## Notes on density of states near the Fermi level and maximum atomic spin moment in aluminium-doped crystals

The table lists density of states near the Fermi level and maximum atomic spin moment for 6 aluminium-doped crystals, all calculated with r2SCAN in VASP 6.6.1. The crystal structures used here come from relaxations done with PBEsol.

\begin{tabular}{lrrrr}
\hline
crystal & crystal structure & defect & DOS within 0.4 eV of the Fermi level (states/eV per atom) & max. spin moment of an atom (μB) \\
\hline
Fe & bcc & Al-doped, cell of 32 atoms & 0.7 & 2.6 \\
SrMn2As2 & P-3m1 & Al-doped, cell of 30 atoms & 0.7 & 3.8 \\
Fe5SiB2 & I4/mcm & Al-doped, cell of 32 atoms & 0.6 & 2.5 \\
FeCo & CsCl type & Al-doped, cell of 32 atoms & 0.5 & 3.0 \\
VO2 & P4\_2/mnm & Al-doped, cell of 24 atoms & 0.4 & 1.1 \\
BaCu3O4 & Cmmm & Al-doped, cell of 32 atoms & 0.2 & 0.5 \\
\hline
\end{tabular}

On the whole, crystals with a higher density of states near the Fermi level also have a larger maximum atomic spin moment, though not without exception. The trend fails for Al-doped Fe and Al-doped FeCo. Although the density of states near the Fermi level of Al-doped Fe is higher (0.7 states/eV per atom, against 0.5 states/eV per atom), its maximum atomic spin moment is smaller, at 2.6 μB against 3.0 μB. The largest maximum atomic spin moment in the table is that of Al-doped SrMn2As2 (3.8 μB), the smallest that of Al-doped BaCu3O4 (0.5 μB).